Log entry: maximum gap near the Fermi level and change in volume per atom of point defects in crystals that contain phosphorus

The numbers in this table are calculated, not measured: maximum gap near the Fermi level and change in volume per atom for 18 point defects in crystals that contain phosphorus, from PBE runs in the unnamed code.

| crystal | crystal structure | defect | max. gap near the Fermi level (eV) | change in volume (%) |
|---|---|---|---|---|
| GaInAsP | I2_12_12_1 | 25% Cd | 0.2 | -0.39 |
| Al2In5AsP6 | Imm2 | 20% Sn | 0.3 | 1.78 |
| Ga5As4P | R3m | Zn-doped, cell of 30 atoms | 0.3 | -0.29 |
| AlIn5As2P4 | Cm | Sn-doped, cell of 36 atoms | 0.3 | 0.93 |
| LiMgP | P-62m | 5.56% Te | 0.3 | 2.30 |
| Ga2AsP | Cm | 25% S | 0.4 | 2.51 |
| NaSrIn3P4 | P-43m | Pb-doped, cell of 36 atoms | 0.4 | 3.60 |
| Ba3P4 | Fdd2 | Y-doped, cell of 28 atoms | 0.5 | -3.15 |
| OsAsP | Pmn2_1 | Ge-doped, cell of 24 atoms | 0.6 | 0.30 |
| Al5As3P2 | R3m | Sn-doped, cell of 30 atoms | 0.6 | 1.90 |
| AlInP2 | R3m | 12.5% Te | 0.6 | 5.43 |
| Ga2InP3 | Cm | 11.1% Mg, −3.6% biaxial strain in the (11-20) plane | 0.8 | -0.17 |
| SrFe2P4O14 | P-1 | Ti-doped, cell of 42 atoms | 0.9 | 0.48 |
| Ga3AsP2 | Cm | Se-doped, cell of 36 atoms | 0.9 | 1.10 |
| AlGa2AsP2 | P3m1 | Se-doped, cell of 24 atoms | 1.2 | 1.05 |
| Al2In2AsP3 | Pmm2 | Zn-doped, cell of 32 atoms | 1.2 | -0.06 |
| GaP | zinc blende | 12.5% Mg | 1.3 | 2.15 |
| Li2PNO6 | R32 | Mg-doped, cell of 40 atoms | 2.7 | -1.04 |

There is no obvious pattern linking change in volume per atom to maximum gap near the Fermi level among these crystals. AlInP2 with 12.5% Te comes out with the largest change in volume per atom, 5.43 %. The smallest change in volume per atom belongs to Y-doped Ba3P4, at -3.15 %.